All 8 films with (110) faces in the table were calculated in UPET with PET-OMAD-S, and the surface energy and mean nearest-neighbour distance given are the resulting values.

| crystal | crystal structure | film | surface energy (J/m²) | mean nearest-neighbour distance (Å) |
|---|---|---|---|---|
| Si3GeC2(110) | C222_1 | 4.5 Å | 1.33 | 1.9059 |
| V2In(110) | I4/mmm | 4.5 Å | 1.54 | 2.3441 |
| Ga2InAs3(110) | Cmc2_1 | 4.0 Å | 0.48 | 2.4408 |
| VWSi4(110) | C2/m | 11.7 Å | 2.44 | 2.5176 |
| AlRh(110) | CsCl type | 12.7 Å | 1.90 | 2.5271 |
| MgPtSb(110) | half-Heusler | 6.7 Å | 0.98 | 2.6337 |
| Nb(110) | bcc | 11.5 Å | 2.12 | 2.7723 |
| LiBi(110) | P4/mmm | 11.8 Å | 0.44 | 3.0764 |

Of all the entries, LiBi(110) comes out with the largest mean nearest-neighbour distance (3.0764 Å) and Si3GeC2(110) with the smallest mean nearest-neighbour distance (1.9059 Å). Across these crystals, the mean nearest-neighbour distance and the surface energy do not appear to be related in any obvious way.